Calculations with rev-vdW-DF2 in VASP were carried out for 12 point defects in crystals that contain chlorine, and the resulting maximum atomic spin moment, maximum shift of a host atom and gap between filled and empty levels are collected below.

```
crystal	crystal structure	defect	max. spin moment of an atom (μB)	max. shift of a host atom (Å)	gap between filled and empty levels (eV)
BiSCl	Pnma	Bi vacancy, cell of 23 atoms	0.18	2.26	0.169
Tl4CdCl4O	I4/mmm	Tl vacancy, cell of 29 atoms	0.20	0.50	0.116
TaI2Cl2	Immm	I vacancy (site 2 of 2), cell of 29 atoms	0.22	0.16	0.190
MgCl2	CdI2 type	Mg vacancy, cell of 26 atoms	0.22	0.07	0.000
BeCl2	Ibam	Be vacancy, cell of 29 atoms	0.37	0.18	0.419
Mg3ICl5	P31m	Cl interstitial, cell of 28 atoms	0.38	0.65	0.511
ScAlCl6	R3	Cl-on-Al antisite, cell of 32 atoms	0.49	0.50	0.396
ReNCl4	I4	N vacancy, cell of 23 atoms	0.96	0.50	0.000
NiSnCl2O2	Pmm2	Cl vacancy (next to 2 Ni), cell of 23 atoms	1.49	0.18	0.056
Ag2ReCl6	R-3	Ag vacancy, cell of 35 atoms	2.08	0.21	0.000
CrClO	Pmmn	O vacancy, cell of 23 atoms	2.85	0.07	0.498
CrCl3	P3_212	Cl vacancy (site 2 of 3), cell of 23 atoms	3.19	0.17	0.363
```

No consistent tendency linking the maximum atomic spin moment to the gap between filled and empty levels is observed in the table.